## Band gaps in crystals of space group Cc

The band gaps of 10 crystals of space group Cc were calculated with PW91 in GPAW and are tabulated below. Structures had previously been relaxed with PBE. Unlike the other quantities, the mean atomic mass is taken from the formula rather than calculated.

```
crystal      band gap (eV)  mean atomic mass (u)
Sr2Hf2Pb2Bi          0.000                 165.1
GeSe4C               1.183                  66.8
AgHgAsS3             1.200                  79.9
MgZn3O4              1.324                  35.6
SnCO4                1.600                  32.5
SiGe3O8              1.843                  31.2
In2PbO4              2.416                  71.5
GeSnO4               2.660                  42.6
SnSiO4               2.888                  35.1
SiGeN2O              3.682                  28.9
```

The band gap broadly runs against the mean atomic mass: crystals whose mean atomic mass is higher mostly have a smaller band gap. In2PbO4 departs from this: its mean atomic mass is higher than that of MgZn3O4 (71.5 u against 35.6 u), yet its band gap is larger (2.416 eV against 1.324 eV). A second deviation occurs between GeSnO4 and SnCO4, where the higher mean atomic mass belongs to GeSnO4 (42.6 u against 32.5 u) but the band gap of GeSnO4, 2.660 eV, is larger than that of SnCO4, 1.600 eV. Of the crystals listed, SiGeN2O has the largest band gap (3.682 eV) and Sr2Hf2Pb2Bi the smallest band gap (0.000 eV). Averaged over the 7 crystals that contain oxygen, the band gap is 2.345 eV, compared with 0.794 eV for the rest.